### Point defects in crystals that contain tin: outward shift of the neighbours and gap between filled and empty levels

Calculated values of outward shift of the neighbours and gap between filled and empty levels for 9 point defects in crystals that contain tin follow. Method: PBE. Program: VASP.

| crystal | crystal structure | defect | mean outward shift of neighbours (Å) | gap between filled and empty levels (eV) |
|---|---|---|---|---|
| Si14GeSn | Amm2 | Si vacancy (site 7 of 7), cell of 31 atoms | 0.306 | 0.000 |
| Sr2SnS4 | Ama2 | Sr vacancy (6-fold site), cell of 27 atoms | 0.269 | 0.210 |
| SnPb2SeS2 | P3m1 | Pb vacancy (next to 6 S), +1% biaxial strain in the (0001) plane, cell of 23 atoms | 0.247 | 0.352 |
| Sn4Se3S5 | R3m | S-on-Se antisite, cell of 24 atoms | -0.014 | 0.665 |
| SnSe2 | – | Se-on-Sn antisite, sheet, cell of 36 atoms | -0.040 | 0.775 |
| Si4SnC5 | I-4m2 | Sn vacancy, cell of 49 atoms | -0.095 | 0.660 |
| CdSnO3 | R-3 | O vacancy, cell of 29 atoms | -0.103 | 0.055 |
| Si4Ge7Sn3 | I-4m2 | Sn vacancy (site 2 of 2), cell of 27 atoms | -0.327 | 0.000 |
| Si3Sn | P-4m2 | Si vacancy (next to 4 Si), cell of 31 atoms | -0.361 | 0.000 |

The outward shift of the neighbours ranges from -0.361 Å for the Si vacancy in Si3Sn to 0.306 Å for the Si vacancy in Si14GeSn. The outward shift of the neighbours shows no clear dependence on the gap between filled and empty levels in these data. The 3 crystals that contain sulfur have a mean outward shift of the neighbours of 0.167 Å, the others one of -0.103 Å.